Calculated volume per atom and elastic constant C11 for crystals that contain magnesium

Calculated here with PET-OMAD-S in UPET: volume per atom and elastic constant C11 of 7 crystals that contain magnesium, one row per crystal.

| crystal | volume per atom (Å³) | C11 (GPa) |
|---|---|---|
| Na4MgCu (I422) | 27.6 | 19.13 |
| Mg2Sb (antifluorite) | 27.1 | 27.85 |
| MgSe (zinc blende) | 26.2 | 52.20 |
| Mg2AlAgTe4 (I-42m) | 31.6 | 52.94 |
| Mg2Sn2As3 (R3m) | 22.9 | 74.73 |
| Mg5SeS4 (R3m) | 23.2 | 80.82 |
| LuMgAlC2 (P-4m2) | 14.8 | 227.36 |

Looking down the volume per atom column, the values run from 14.8 Å³ for LuMgAlC2 to 31.6 Å³ for Mg2AlAgTe4. Set side by side, elastic constant C11 and volume per atom mostly run against each other, a higher elastic constant C11 going with a smaller volume per atom. An exception is Mg2AlAgTe4 against Mg2Sb. Its elastic constant C11 is higher (52.94 GPa against 27.85 GPa), yet its volume per atom is larger (31.6 Å³ against 27.1 Å³).